The following table covers 9 crystals that contain sulfur. It shows their calculated transverse speed of sound, longitudinal speed of sound and volume per atom, obtained with Stillinger-Weber in LAMMPS 22 Jul 2025.

```json
[
  {"crystal": "Hg5Te4S (Imm2)", "transverse speed of sound (km/s)": 1.359, "longitudinal speed of sound (km/s)": 2.87, "volume per atom (Å³)": 31.7},
  {"crystal": "Hg4Te2SeS (P-42m)", "transverse speed of sound (km/s)": 1.430, "longitudinal speed of sound (km/s)": 2.96, "volume per atom (Å³)": 30.0},
  {"crystal": "Hg5Se2S3 (Cm)", "transverse speed of sound (km/s)": 1.657, "longitudinal speed of sound (km/s)": 3.37, "volume per atom (Å³)": 26.3},
  {"crystal": "Hg3SeS2 (Cm)", "transverse speed of sound (km/s)": 1.676, "longitudinal speed of sound (km/s)": 3.41, "volume per atom (Å³)": 26.1},
  {"crystal": "Zn2Cd2TeSe2S (Pmm2)", "transverse speed of sound (km/s)": 2.412, "longitudinal speed of sound (km/s)": 4.41, "volume per atom (Å³)": 25.8},
  {"crystal": "Zn3Te2S (Cm)", "transverse speed of sound (km/s)": 2.471, "longitudinal speed of sound (km/s)": 4.93, "volume per atom (Å³)": 25.5},
  {"crystal": "Zn2Cd2Se3S (Fmm2)", "transverse speed of sound (km/s)": 2.478, "longitudinal speed of sound (km/s)": 4.51, "volume per atom (Å³)": 24.4},
  {"crystal": "Zn4Te2SeS (P3m1)", "transverse speed of sound (km/s)": 2.555, "longitudinal speed of sound (km/s)": 5.01, "volume per atom (Å³)": 24.9},
  {"crystal": "Zn3Se2S (I-4m2)", "transverse speed of sound (km/s)": 2.572, "longitudinal speed of sound (km/s)": 4.94, "volume per atom (Å³)": 21.9}
]
```

For most crystals here, the transverse speed of sound and the volume per atom change in opposite directions. A higher transverse speed of sound usually comes with a smaller volume per atom. Zn4Te2SeS and Zn2Cd2Se3S go against this tendency. Zn4Te2SeS has the higher transverse speed of sound of the two (2.555 km/s and 2.478 km/s), but its volume per atom of 24.9 Å³ is larger than that of Zn2Cd2Se3S, which is 24.4 Å³.